Calculated formation energy and volume per atom for crystals that contain antimony

Calculated with PBEsol in VASP 6.6.1, the formation energy and volume per atom of 19 crystals that contain antimony are collected in the table below. Unlike the other columns, the mean atomic mass comes directly from the formula.

| crystal | structure | formation energy (eV/atom) | mean atomic mass (u) | volume per atom (Å³) |
|---|---|---|---|---|
| RuSbO3 | R3c | -1.009 | 54.2 | 11.3 |
| In8SbAs4P3 | R3m | -0.160 | 89.6 | 27.9 |
| CaOs4Sb12 | Im-3 | -0.134 | 133.1 | 23.8 |
| Li5SbO5 | C2/m | -1.966 | 21.5 | 9.7 |
| NiAgSbCl | R3m | -0.097 | 80.9 | 19.4 |
| AlIn3Sb2P2 | Cmm2 | -0.129 | 84.6 | 28.3 |
| Ta3SbO10 | Pmm2 | -2.503 | 58.9 | 13.8 |
| AlInB2Sb4 | P-4m2 | 0.358 | 81.3 | 24.4 |
| InSi2SbO8 | I-4m2 | -2.067 | 35.1 | 10.8 |
| Al3GaSb4 | Amm2 | -0.109 | 79.7 | 29.2 |
| NbRuSb | half-Heusler | -0.415 | 105.2 | 19.1 |
| Mg4Cu4Sn3Sb | P-43m | -0.232 | 69.1 | 19.4 |
| LaAl2SbO6 | I-42m | -2.763 | 41.1 | 10.6 |
| LiCu2Sb2 | I4/mmm | -0.052 | 75.5 | 20.5 |
| Re3Sb2S3 | P-62m | 0.321 | 112.3 | 17.7 |
| Ga4SbAs2N | Pmm2 | -0.078 | 70.6 | 20.7 |
| Ba2BiSbO6 | C2/m | -2.170 | 70.1 | 15.6 |
| Ga3SbP4 | R3m | -0.126 | 56.9 | 22.2 |
| K2NbSbO6 | Pmm2 | -2.145 | 38.9 | 12.6 |

Volume per atom ranges from 9.7 Å³ for Li5SbO5 to 29.2 Å³ for Al3GaSb4. In most cases, the crystals whose volume per atom is larger also have a higher mean atomic mass. Not every pair follows this. For Al3GaSb4, the volume per atom is larger than for Re3Sb2S3 (29.2 Å³ against 17.7 Å³), but the mean atomic mass is lower (79.7 u against 112.3 u). Ga3SbP4 and NbRuSb also run against the trend. With 22.2 Å³ against 19.1 Å³, Ga3SbP4 has the larger volume per atom, but its mean atomic mass of 56.9 u is lower than the 105.2 u found for NbRuSb. Volume per atom averages 12.1 Å³ among the 7 crystals that contain oxygen and 22.7 Å³ among the others.